**Band gap and mean nearest-neighbour distance for a set of crystals that contain selenium**

Listed are 10 crystals that contain selenium together with their band gap and mean nearest-neighbour distance. The values were calculated in VASP with PBEsol. The calculations do not show that every one of these crystals can be produced, and a number of them are purely hypothetical.

<table>
<tr><th>crystal</th><th>band gap (eV)</th><th>mean nearest-neighbour distance (Å)</th></tr>
<tr><td>WSiSe5 (I4mm)</td><td>0.00</td><td>2.4144</td></tr>
<tr><td>LuSeF (R-3m)</td><td>1.49</td><td>2.5326</td></tr>
<tr><td>Pb8Te3SeS4 (Pm)</td><td>0.24</td><td>3.0229</td></tr>
<tr><td>AgSbTeSe (I-4m2)</td><td>0.00</td><td>2.8314</td></tr>
<tr><td>VPt2Te2Se4 (C2/m)</td><td>0.00</td><td>2.5442</td></tr>
<tr><td>Mg2TeSe (I-42d)</td><td>2.25</td><td>2.6322</td></tr>
<tr><td>MgGeTeSe (P4/mmm)</td><td>0.00</td><td>2.8384</td></tr>
<tr><td>MnCdSeS (R3m)</td><td>0.00</td><td>2.6383</td></tr>
<tr><td>KLiTa2Se6 (R3)</td><td>0.27</td><td>2.5613</td></tr>
<tr><td>Pb3TeSe2 (P-3m1)</td><td>0.34</td><td>3.0830</td></tr>
</table>

With almost equal mean nearest-neighbour distance, namely 2.5326 Å for LuSeF and 2.5442 Å for VPt2Te2Se4, the two crystals nevertheless show a clear difference in band gap: 1.49 eV and 0.00 eV. The values of the mean nearest-neighbour distance and of the band gap appear largely unrelated in the present selection.